**Crystals of space group Pm that contain boron: lattice parameter b, mean nearest-neighbour distance and formation energy**

Listed here are 11 crystals of space group Pm that contain boron with their lattice parameter b, mean nearest-neighbour distance and formation energy, each obtained from a SevenNet-0 calculation in SevenNet 0.13.0.

\begin{tabular}{lrrr}
\hline
crystal & b (Å) & mean nearest-neighbour distance (Å) & formation energy (eV/atom) \\
\hline
In3BN4 & 3.4034 & 1.89 & 0.059 \\
MnCo3B4 & 3.0367 & 1.96 & -0.431 \\
GaIn2BP4 & 3.8066 & 2.23 & -0.111 \\
B6Sb2AsP3 & 3.4092 & 2.04 & -0.016 \\
Mn3CoB4 & 2.9589 & 1.96 & -0.444 \\
Fe3CoB4 & 3.0044 & 1.95 & -0.423 \\
GaIn2BAs4 & 3.8817 & 2.34 & -0.032 \\
Fe3NiB4 & 3.0030 & 1.94 & -0.386 \\
ScGa2BN4 & 3.1417 & 1.78 & -0.687 \\
InBSbAs & 3.5364 & 2.36 & 0.172 \\
GaIn2BN4 & 3.2469 & 1.84 & -0.088 \\
\hline
\end{tabular}

Looking across the table, formation energy and lattice parameter b tend to rise together, although the trend is not strict. For In3BN4 and GaIn2BP4, things go the other way: In3BN4 leads in formation energy with 0.059 eV/atom against −0.111 eV/atom, but its lattice parameter b is smaller, at 3.4034 Å compared with 3.8066 Å. The 5 crystals that contain indium have a mean lattice parameter b of 3.5750 Å, and the others one of 3.0923 Å. Ranked by lattice parameter b, GaIn2BAs4 stands at the top with 3.8817 Å and Mn3CoB4 at the bottom with 2.9589 Å. Going down the group in GaIn2BN4 3.2469 Å, GaIn2BP4 3.8066 Å, GaIn2BAs4 3.8817 Å, the lattice parameter b increases every time.